The table lists the density, formation energy and mean nearest-neighbour distance of 11 crystals of two elements, which I calculated with MACE-MPA-0 in MACE. The mean atomic mass requires no calculation beyond the formula itself.

| crystal | structure | density (g/cm³) | formation energy (eV/atom) | mean nearest-neighbour distance (Å) | mean atomic mass (u) |
|---|---|---|---|---|---|
| Al4In | I4/mmm | 4.02 | 0.0926 | 2.870 | 45 |
| NaSb2 | C2/m | 4.54 | -0.1721 | 2.975 | 89 |
| ScHf3 | P6_3/mmc | 10.70 | 0.0017 | 3.129 | 145 |
| TiGe | P4/nmm | 6.08 | -0.4312 | 2.584 | 60 |
| CaMg2 | P6_3/mmc | 1.73 | -0.1154 | 3.265 | 30 |
| RbO | zinc blende | 2.69 | -0.6821 | 2.731 | 51 |
| Si3N4 | P31c | 3.13 | -1.1625 | 1.738 | 20 |
| Ni3S4 | Fd-3m | 4.76 | -0.3826 | 2.220 | 43 |
| Pt4Os | R-3m | 21.01 | 0.0392 | 2.743 | 194 |
| Ta2C | P-31m | 14.91 | -0.5874 | 2.186 | 125 |
| LiCd | R-3m | 5.03 | -0.1679 | 2.997 | 60 |

The mean nearest-neighbour distance ranges from 1.738 Å for Si3N4 to 3.265 Å for CaMg2. Most crystals with a larger mean nearest-neighbour distance also have a higher formation energy. This does not hold for CaMg2 and Al4In. With 3.265 Å against 2.870 Å, CaMg2 has the larger mean nearest-neighbour distance, yet its formation energy is lower: -0.1154 eV/atom against 0.0926 eV/atom. With a mean nearest-neighbour distance of 2.731 Å for RbO and 2.743 Å for Pt4Os, the two are close, yet the formation energy differs clearly: -0.6821 eV/atom against 0.0392 eV/atom.